Data on point defects in crystals that contain oxygen: maximum atomic spin moment and maximum gap near the Fermi level

The table below lists the maximum atomic spin moment and maximum gap near the Fermi level of 7 point defects in crystals that contain oxygen, calculated with TPSS in Quantum ESPRESSO. All calculations use structures relaxed beforehand with r2SCAN.

| crystal | crystal structure | defect | max. spin moment of an atom (μB) | max. gap near the Fermi level (eV) |
|---|---|---|---|---|
| La3ScO6 | Amm2 | 16.7% F | 0.099 | 3.12 |
| BaTiO3 | P4mm | 25% Mg | 0.172 | 2.60 |
| ScBO3 | R-3c | 16.7% N | 0.417 | 2.04 |
| LiNbO2 | P6_3/mmc | 25% Ti | 0.588 | 1.91 |
| SiO2 | P4_2/mnm | P-doped, cell of 24 atoms | 0.350 | 1.48 |
| BaSrTi2O6 | P4mm | 16.7% N | 0.573 | 0.83 |
| Mg2ZnO3 | P-6m2 | 25% Cu | 0.623 | 0.28 |

The maximum gap near the Fermi level ranges from 0.28 eV for Mg2ZnO3 with 25% Cu to 3.12 eV for La3ScO6 with 16.7% F. Where the maximum gap near the Fermi level is larger, the maximum atomic spin moment is in most cases smaller. For ScBO3 with 16.7% N and P-doped SiO2, the tendency is reversed. Although ScBO3 with 16.7% N has the larger maximum gap near the Fermi level (2.04 eV against 1.48 eV), its maximum atomic spin moment of 0.417 μB is larger than that of P-doped SiO2, 0.350 μB.